# Calculated density and volume per atom for crystals that contain iron

This table collects 11 crystals that contain iron. Their density and volume per atom were calculated with VASP at the LAK level. Unlike the other columns, the mean atomic mass is worked out from the formula alone.

```
crystal	density (g/cm³)	volume per atom (Å³)	mean atomic mass (u)
Y3Sc3FeSb2 (Amm2)	5.12	25.256	77.9
Fe2PtSn (F-43m)	11.28	15.652	106.4
Fe3Pd2Pt (P4/mmm)	10.93	14.576	95.9
Fe2Ni (antifluorite)	6.49	14.532	56.8
TiFe2Sn (Heusler)	8.27	13.972	69.6
TaAlFe2 (Heusler)	10.15	13.069	79.9
Fe3Co2Pt (P4/mmm)	10.29	12.921	80.1
BaSrFeH6 (F-43m)	4.11	12.864	31.9
LaFeO3 (cubic perovskite)	6.51	12.378	48.6
FeNi (CsCl type)	7.85	12.117	57.3
FeSi (CsCl type)	6.74	10.337	42.0
```

Crystals with a higher mean atomic mass tend to have a higher density as well, though not in every case. One exception is Y3Sc3FeSb2. Its mean atomic mass is higher than that of FeSi (77.9 u against 42.0 u), yet its density is lower (5.12 g/cm³ against 6.74 g/cm³). The atoms in Y3Sc3FeSb2 take up 25.256 Å³ each and those in FeSi take up 10.337 Å³. That difference is what makes Y3Sc3FeSb2 less dense, even with its heavier atoms.